### Fermi velocity, density of states at the Fermi level and maximum atomic spin moment of crystals that contain iron

This table gives 8 crystals that contain iron and their Fermi velocity, density of states at the Fermi level and maximum atomic spin moment. All values come from r2SCAN calculations run in the unnamed plane-wave code.

\begin{tabular}{lrrr}
\hline
crystal & mean Fermi velocity (×10⁵ m/s) & DOS at the Fermi level (states/eV per atom) & max. spin moment of an atom (μB) \\
\hline
FeCo3 (Cu3Au type) & 5.060 & 0.53 & 2.9 \\
FeMo (CsCl type) & 4.241 & 0.77 & 2.6 \\
FePd3 (Cu3Au type) & 4.137 & 0.49 & 3.6 \\
FeNi3 (Cu3Au type) & 3.879 & 0.62 & 3.2 \\
Mn3Fe (Cu3Au type) & 3.738 & 0.68 & 3.7 \\
FeCu3 (Cu3Au type) & 2.172 & 1.30 & 3.0 \\
SrFeO2 (P4/mmm) & 1.427 & 0.97 & 3.6 \\
FePbO2 (P4/mmm) & 1.347 & 1.08 & 3.4 \\
\hline
\end{tabular}

The density of states at the Fermi level and the Fermi velocity tend to move in opposite directions. A higher density of states at the Fermi level usually goes with a lower Fermi velocity. FeMo and FeNi3 are an exception. FeMo has the higher density of states at the Fermi level (0.77 states/eV per atom against 0.62 states/eV per atom). Yet its Fermi velocity is higher, at 4.241 ×10⁵ m/s against 3.879 ×10⁵ m/s. FeCu3 has the highest density of states at the Fermi level in the table (1.30 states/eV per atom). The lowest belongs to FePd3 (0.49 states/eV per atom).